Calculated volume per atom, product of resistivity and mean free path and c-axis Drude plasma energy of crystals that contain gold

For 17 crystals that contain gold, the volume per atom, product of resistivity and mean free path and c-axis Drude plasma energy were calculated with PBEsol in VASP 6.6.1. The values are given below. The mean atomic mass requires no calculation beyond the formula.

```
crystal     structure  volume per atom (Å³)  resistivity × mean free path (×10⁻¹⁶ Ω m²)  mean atomic mass (u)  c-axis Drude plasma energy (eV)
BaAu2          P6/mmm                27.291                                       22.71                 177.1                            3.254
CaAu2Si2       I4/mmm                18.521                                       14.61                  98.0                            6.076
NbAu2          I4/mmm                17.023                                       12.86                 162.3                            3.856
AuPd2Sn          P3m1                17.419                                       11.51                 132.1                            4.883
AuPdSn2         P-3m1                20.860                                       11.28                 135.2                            6.194
AuPdSiSb         P3m1                19.139                                       10.36                 113.3                            6.028
AlAu5           P-62m                16.598                                       10.18                 168.6                            8.535
InAuPtSn         P3m1                20.976                                       10.08                 156.4                            4.980
Cu2Au2BiSb       I4mm                18.882                                        9.89                 142.0                            6.246
Au3Pd          I4/mmm                16.314                                        9.69                 174.3                            7.250
AgAu3          I4/mmm                16.863                                        9.21                 174.7                            8.429
AuRh           P4/nmm                15.275                                        9.16                 149.9                            4.535
InAu2Pd         I-4m2                17.050                                        8.97                 153.8                            8.377
BeAu2          I4/mmm                13.970                                        8.80                 134.3                            8.212
AgAu           P4/nmm                16.787                                        8.69                 152.4                            8.267
AuPt             R-3m                15.924                                        8.12                 196.0                            6.234
AuPt3          I4/mmm                15.469                                        6.46                 195.6                            5.653
```

BaAu2 has the largest product of resistivity and mean free path (22.71 ×10⁻¹⁶ Ω m²) and AuPt3 the smallest product of resistivity and mean free path (6.46 ×10⁻¹⁶ Ω m²). The product of resistivity and mean free path and the volume per atom tend to increase together. NbAu2 and InAuPtSn run against this. NbAu2 has the larger product of resistivity and mean free path (12.86 ×10⁻¹⁶ Ω m² against 10.08 ×10⁻¹⁶ Ω m²), but its volume per atom, 17.023 Å³, is smaller than the 20.976 Å³ of InAuPtSn. An exception is also observed between AlAu5 and InAu2Pd. With product of resistivity and mean free path values of 10.18 ×10⁻¹⁶ Ω m² and 8.97 ×10⁻¹⁶ Ω m², the larger product of resistivity and mean free path belongs to AlAu5. However, the volume per atom of AlAu5 (16.598 Å³) is smaller than that of InAu2Pd (17.050 Å³). It is not shown by these calculations that all of the crystals can be made. Some exist only on paper.